Below are 6 crystals that contain scandium with their band gap, mean nearest-neighbour distance, effective electron mass and effective hole mass, each calculated with revPBE using GPAW.

| crystal | structure | band gap (eV) | mean nearest-neighbour distance (Å) | electron mass (mₑ) | hole mass (mₑ) |
|---|---|---|---|---|---|
| ScInO3 | R3c | 2.73 | 2.1037 | 0.4 | 1.9 |
| ScAuC | P6_3mc | 0.41 | 2.3357 | 0.4 | 1.4 |
| YSc2InN4 | P4mm | 0.51 | 2.2529 | 0.3 | 0.4 |
| ScAlGaN3 | Imm2 | 1.71 | 2.1025 | 0.5 | 0.5 |
| ScBO3 | R-3c | 4.14 | 1.5456 | 1.6 | 1.8 |
| ScAl2GaN4 | P3m1 | 2.92 | 1.9535 | 0.3 | 0.7 |

The table shows a tendency for the mean nearest-neighbour distance to be smaller when the band gap is larger. Against the trend, the mean nearest-neighbour distance of ScInO3 is larger than that of ScAlGaN3, 2.1037 Å against 2.1025 Å, although its band gap is larger, 2.73 eV against 1.71 eV.

The calculations leave open whether all of these crystals can be made, and some of them exist only on paper.